## Crystals that contain zinc and their band gap, elastic constant C33 and density of states near the Fermi level

For 6 crystals that contain zinc, the band gap, elastic constant C33 and density of states near the Fermi level were calculated with PBE, using VASP 6.6.1, and the results are collected in the following table.

| crystal | structure | band gap (eV) | C33 (GPa) | DOS within 0.2 eV of the Fermi level (states/eV per atom) |
|---|---|---|---|---|
| Ti2ZnPd | P4mm | 0.00 | 161.55 | 0.7 |
| ZnPt | P4/mmm | 0.00 | 211.08 | 0.2 |
| Hf2Zn | I4/mmm | 0.00 | 137.36 | 0.7 |
| TiZn2Ni2Au | P4mm | 0.00 | 169.79 | 0.8 |
| Mg6Zn2BN | P4/mmm | 0.00 | 117.29 | 0.4 |
| Zn2AlNi3 | P4/mmm | 0.00 | 157.44 | 0.5 |

The density of states near the Fermi level does not follow the elastic constant C33 in any evident way here. The elastic constant C33 ranges from 117.29 GPa for Mg6Zn2BN to 211.08 GPa for ZnPt.